## Table of substitution energy and maximum gap near the Fermi level for point defects in crystals that contain indium

This entry lists 10 point defects in crystals that contain indium together with their substitution energy and maximum gap near the Fermi level, which I obtained from PBE+D3(BJ) calculations in Quantum ESPRESSO 7.5.

| crystal | crystal structure | defect | substitution energy (eV) | max. gap near the Fermi level (eV) |
|---|---|---|---|---|
| GaIn3Te2Se2 | P3m1 | Cl-doped, cell of 32 atoms | 0.129 | 0.203 |
| In4Te2SeS | P3m1 | Sb-doped, cell of 32 atoms | 1.596 | 0.234 |
| Ga3InSe2S2 | P3m1 | Sb-doped, cell of 32 atoms | 2.084 | 0.281 |
| In4Se3S | P3m1 | Ga-doped, cell of 32 atoms | -0.081 | 0.370 |
| GaInSeS | R3m | Cd-doped, cell of 28 atoms | 0.936 | 0.435 |
| GaInSe2 | P-6m2 | Al-doped, cell of 32 atoms | -0.222 | 0.482 |
| In2SeS | R3m | Te-doped, cell of 28 atoms | 0.712 | 0.545 |
| GaInS2 | R3m | Ge-doped, cell of 28 atoms | 1.634 | 0.558 |
| Ga2In2SeS3 | P3m1 | Br-doped, cell of 32 atoms | 0.769 | 0.622 |
| LiInI2Br2 | P2/m | Zn-doped, cell of 24 atoms | 1.434 | 1.294 |

There is no clear tendency linking the substitution energy to the maximum gap near the Fermi level among these crystals. Zn-doped LiInI2Br2 has the largest maximum gap near the Fermi level in the table, 1.294 eV, and Cl-doped GaIn3Te2Se2 the smallest, 0.203 eV.

I treat the defects as neutral and give their energies for atoms exchanged with the pure elements.